**Crystals of four elements and their density of states near the Fermi level, mean nearest-neighbour distance and formation energy**

For 8 crystals of four elements, the density of states near the Fermi level, mean nearest-neighbour distance and formation energy given below were obtained from r2SCAN calculations carried out in GPAW.

```json
[
  {"crystal": "KRu2BiO6", "structure": "Imm2", "DOS within 0.2 eV of the Fermi level (states/eV per atom)": 0.3, "mean nearest-neighbour distance (Å)": 2.07, "formation energy (eV/atom)": -1.2337},
  {"crystal": "KScNb2O6", "structure": "I-42m", "DOS within 0.2 eV of the Fermi level (states/eV per atom)": 0.6, "mean nearest-neighbour distance (Å)": 2.10, "formation energy (eV/atom)": -2.7827},
  {"crystal": "TaWMo2C4", "structure": "P3m1", "DOS within 0.2 eV of the Fermi level (states/eV per atom)": 0.3, "mean nearest-neighbour distance (Å)": 2.20, "formation energy (eV/atom)": -0.2375},
  {"crystal": "CoNiPtSi6", "structure": "P3m1", "DOS within 0.2 eV of the Fermi level (states/eV per atom)": 0.2, "mean nearest-neighbour distance (Å)": 2.32, "formation energy (eV/atom)": -0.3884},
  {"crystal": "Pd3Pt2Si3Ge2", "structure": "P3m1", "DOS within 0.2 eV of the Fermi level (states/eV per atom)": 0.4, "mean nearest-neighbour distance (Å)": 2.46, "formation energy (eV/atom)": -0.1816},
  {"crystal": "Ti3TaSi2Ge2", "structure": "Pmmm", "DOS within 0.2 eV of the Fermi level (states/eV per atom)": 0.5, "mean nearest-neighbour distance (Å)": 2.60, "formation energy (eV/atom)": -0.4009},
  {"crystal": "CuPdSnBi", "structure": "P3m1", "DOS within 0.2 eV of the Fermi level (states/eV per atom)": 0.4, "mean nearest-neighbour distance (Å)": 2.69, "formation energy (eV/atom)": -0.1605},
  {"crystal": "PtIrRuW", "structure": "Pmm2", "DOS within 0.2 eV of the Fermi level (states/eV per atom)": 0.8, "mean nearest-neighbour distance (Å)": 2.70, "formation energy (eV/atom)": -0.1754}
]
```

- No crystal in the table exceeds the formation energy of CuPdSnBi (-0.1605 eV/atom), and none falls below that of KScNb2O6 (-2.7827 eV/atom).
- A higher formation energy is, for most entries, accompanied by a larger mean nearest-neighbour distance.
- This does not apply to every pair. TaWMo2C4 has a higher formation energy than Ti3TaSi2Ge2 (-0.2375 eV/atom and -0.4009 eV/atom) and nevertheless a smaller mean nearest-neighbour distance (2.20 Å and 2.60 Å).